Computed formation energy and lattice parameter a of crystals of space group I-42d that contain phosphorus

This table holds 9 crystals of space group I-42d that contain phosphorus. Its columns give the formation energy and lattice parameter a. All values came from r2SCAN calculations in GPAW 26.7.0.

| crystal | formation energy (eV/atom) | a (Å) |
|---|---|---|
| ZnGeP2 | −0.30 | 5.444 |
| ZnSiP2 | −0.41 | 5.373 |
| SiPbP2 | −0.06 | 6.693 |
| MgGeP2 | −0.41 | 5.769 |
| CdSnP2 | −0.19 | 5.925 |
| GeSnP2 | 0.18 | 6.591 |
| MgSiP2 | −0.53 | 5.726 |
| CdGeP2 | −0.17 | 5.758 |
| CdSiP2 | −0.29 | 5.692 |

Formation energy and lattice parameter a tended to rise together. A higher formation energy usually came with a larger lattice parameter a. An exception appeared with CdSiP2. Its formation energy of −0.29 eV/atom exceeded the −0.41 eV/atom of MgGeP2. Its lattice parameter a of 5.692 Å was nonetheless smaller than that of MgGeP2, which was 5.769 Å.